Maximum gap near the Fermi level and maximum atomic spin moment of point defects in crystals that contain copper

This table summarises the maximum gap near the Fermi level and maximum atomic spin moment of 6 point defects in crystals that contain copper. The values are not measured but were calculated with mBEEF in VASP 6.6.1. Relaxation of the crystal structures was carried out in advance with r2SCAN.

```
crystal     crystal structure                      defect  max. gap near the Fermi level (eV)  max. spin moment of an atom (μB)
Cu2ZnSnS4               I-42m  Cr-doped, cell of 40 atoms                                 0.2                               3.7
BaCu2O2              I4_1/amd  Co-doped, cell of 30 atoms                                 1.3                               1.9
Cu2GeO4              I4_1/amd   S-doped, cell of 28 atoms                                 0.6                               0.7
BaCu3O4                  Cmmm                    16.7% Li                                 0.6                               0.6
Cu2HgSiTe4              I-42m  Bi-doped, cell of 40 atoms                                 0.5                               0.2
Cu2AgPS4               Pmn2_1  Br-doped, cell of 32 atoms                                 1.0                               0.2
```

The maximum gap near the Fermi level ranges from 0.2 eV for Cr-doped Cu2ZnSnS4 to 1.3 eV for Co-doped BaCu2O2. No clear relation between the maximum gap near the Fermi level and the maximum atomic spin moment is evident in this table.